The table below lists maximum gap near the Fermi level and change in volume per atom for 12 bismuth-doped crystals, calculated with rVV10 in the unnamed code.

| crystal | crystal structure | defect | max. gap near the Fermi level (eV) | change in volume (%) |
|---|---|---|---|---|
| Ge4TeSeS2 | Pm | Bi-doped, cell of 32 atoms | 0.254 | 0.510 |
| GeSb2Te3S | R3m | Bi-doped, cell of 28 atoms | 0.275 | 1.932 |
| Sb2TeSe2 | R3m | Bi-doped, cell of 35 atoms | 0.277 | 0.580 |
| Ga3Se2S | P3m1 | Bi-doped, cell of 36 atoms | 0.325 | 2.525 |
| WMo3Te4Se4 | P3m1 | Bi-doped, cell of 36 atoms | 0.362 | -0.104 |
| Ge4SnTe4S | R3m | Bi-doped, cell of 30 atoms | 0.454 | 0.504 |
| W2Mo2TeSe7 | Cm | Bi-doped, cell of 48 atoms | 0.624 | 0.266 |
| WMoTe4 | P-3m1 | Bi-doped, cell of 36 atoms | 0.626 | -0.033 |
| GaS | P6_3/mmc | Bi-doped, cell of 32 atoms | 0.642 | 3.867 |
| GeS | Pnma | Bi-doped, cell of 32 atoms | 0.806 | 0.609 |
| GeSnI2Br2 | P2/m | Bi-doped, cell of 24 atoms | 1.261 | 0.573 |
| PbO | P6_3mc | Bi-doped, cell of 32 atoms | 1.338 | -0.470 |

Bi-doped GaS has the largest change in volume per atom, 3.867 %, and Bi-doped PbO the smallest, -0.470 %. Change in volume per atom does not follow maximum gap near the Fermi level in any clear way across this table. Averaged over the 6 crystals that contain sulfur, change in volume per atom is 1.658 %. Over the other crystals it is 0.135 %.